# Formation energy and density in crystals that contain bismuth

This table gives formation energy and density for 10 crystals that contain bismuth, all values calculated with PET-OMAD-S+D3(BJ) in UPET 0.3.1.

\begin{tabular}{lrrr}
\hline
crystal & structure & formation energy (eV/atom) & density (g/cm³) \\
\hline
Cd3Bi2S2Cl8 & C2/m & -0.97 & 4.972 \\
YBi2SbS6 & Cm & -0.90 & 5.780 \\
BiSbS3 & R3m & -0.44 & 6.119 \\
In4GeBi2Te & I-42m & 0.06 & 6.635 \\
BiSbSe3 & R3m & -0.32 & 7.341 \\
BiSbTeSe2 & R3m & -0.24 & 7.522 \\
BiSbTe2Se & P2\_1/m & -0.24 & 7.636 \\
BiSbTe2Se & C2/m & -0.24 & 7.639 \\
BiSbTe3 & C2/m & -0.17 & 7.750 \\
BiSbTe3 & R3m & -0.17 & 7.757 \\
\hline
\end{tabular}

BiSbTe3 (R3m) has the highest density in the table, at 7.757 g/cm³, and Cd3Bi2S2Cl8 the lowest, at 4.972 g/cm³. The density broadly follows the formation energy: crystals whose formation energy is higher mostly have a higher density.

Although the formation energy of In4GeBi2Te is higher than that of BiSbTe2Se (C2/m) (0.06 eV/atom against −0.24 eV/atom), its density is lower (6.635 g/cm³ against 7.639 g/cm³). Along BiSbS3 6.119 g/cm³, BiSbSe3 7.341 g/cm³, BiSbTe3 (R3m) 7.757 g/cm³, with one element descending its group, the density grows at every step. For the 3 crystals that contain sulfur, the mean density is 5.624 g/cm³, against 7.469 g/cm³ for the others.